**Results for crystals that contain gallium: band gaps**

For 18 crystals that contain gallium, the band gaps were calculated with r2SCAN, using GPAW, and are collected in the table. All structures had previously been relaxed using LDA. Values of mean atomic mass are taken from the formula and were not calculated.

| crystal | structure | mean atomic mass (u) | band gap (eV) |
|---|---|---|---|
| GaIn3Sb4 | P-43m | 112.7 | 0.30 |
| Al2GaAs3 | I-4m2 | 58.1 | 1.77 |
| SrHfGa10Co2 | Pmmm | 77.2 | 0.00 |
| AlGaIn4N6 | P3m1 | 53.3 | 0.70 |
| SrHfGa10Fe2 | Pmmm | 76.8 | 0.00 |
| Al4GaAs5 | Imm2 | 55.2 | 1.77 |
| TiNbGa2 | Pmmm | 70.1 | 0.00 |
| GaInP2 | P-4m2 | 61.6 | 1.57 |
| GaInSb2 | P3m1 | 107.0 | 0.00 |
| GaCuSe2 | P4/mmm | 72.8 | 0.00 |
| Ga3AsP2 | I-4m2 | 57.7 | 1.71 |
| Ga7Pt3 | Im-3m | 107.3 | 0.00 |
| GaAlAs2 | Cm | 61.6 | 1.66 |
| Ga3AlAs4 | Cm | 67.0 | 1.26 |
| GaAlN2 | Pmc2_1 | 31.2 | 3.61 |
| Ga2AsP | R3m | 61.3 | 1.66 |
| GaInP2 | Pmn2_1 | 61.6 | 1.39 |
| Ga2S3 | Cc | 47.1 | 2.52 |

Where the band gap is larger, the mean atomic mass is usually lower. An exception is seen for GaAlAs2 and AlGaIn4N6: GaAlAs2 has the larger band gap of the two (1.66 eV against 0.70 eV), yet its mean atomic mass is higher (61.6 u against 53.3 u).